The table lists net spin moments per atom for 15 crystals that contain oxygen, calculated with PBEsol in CP2K 2026.2. The geometries are those relaxed beforehand with r2SCAN. The formula alone fixes the mean atomic mass, so no calculation enters that column. These calculations do not show whether all of these crystals can be made. Some exist only on paper.

```
crystal	structure	mean atomic mass (u)	net moment per atom (μB)
FeCO3	R-3c	23	0.000
NaV2O5	Pmmn	26	0.125
Ti2NbVO8	C222	31	0.163
NiAsO4	I4_1md	33	0.167
Mn3MoO6	R-3	36	1.500
LaAl2RuO6	R32	39	0.000
FeSbO2F2	C2/c	41	0.000
MnSnO3	R-3	44	0.000
SrRuO3	I4/mcm	47	0.000
HfTi2TaO8	Pm	49	0.075
TaVO4	I4_1md	49	0.333
TaCrO4	I4_1md	49	0.500
Ta2CoO6	P4_2/mnm	57	0.333
Ba2NiWO6	Fm-3m	61	0.200
CrWAsO	P4/nmm	82	0.000
```

The table shows no consistent connection between mean atomic mass and net spin moment per atom.